Using VASP at the r2SCAN+D3(BJ) level, the lattice parameter a, density and formation energy were worked out for 9 crystals of space group Pmn2_1 that contain tellurium, as the table shows. The mean atomic mass in the table was not a result of the calculations. It followed directly from the chemical formula.

| crystal | a (Å) | mean atomic mass (u) | density (g/cm³) | formation energy (eV/atom) |
|---|---|---|---|---|
| ReSnTe2S2 | 3.41 | 104 | 7.0 | −0.16 |
| WMoTe2Se2 | 3.40 | 115 | 8.2 | −0.37 |
| WMoTe4 | 3.50 | 132 | 8.4 | −0.20 |
| TaIrTe4 | 3.78 | 147 | 9.2 | −0.42 |
| NbReTe2S2 | 3.36 | 100 | 7.4 | −0.58 |
| WTe2 | 3.50 | 146 | 9.3 | −0.12 |
| ReMoTe2S2 | 3.26 | 100 | 7.7 | −0.42 |
| TiMoTe4 | 3.49 | 109 | 7.1 | −0.45 |
| ReWTe2S2 | 3.27 | 115 | 8.8 | −0.35 |

At one end of the range was TaIrTe4, with a lattice parameter a of 3.78 Å. At the other was ReMoTe2S2, with 3.26 Å. Crystals with a higher mean atomic mass mostly had a larger lattice parameter a as well.

Not every pair followed this tendency. ReWTe2S2 had the higher mean atomic mass (115 u against 104 u for ReSnTe2S2), yet its lattice parameter a was smaller: 3.27 Å against 3.41 Å. Averaged over the 4 crystals that contain rhenium, the lattice parameter a came to 3.33 Å. For the others it was 3.53 Å. Not all of these crystals were necessarily makeable, and calculations like these could not tell. Some existed only on paper.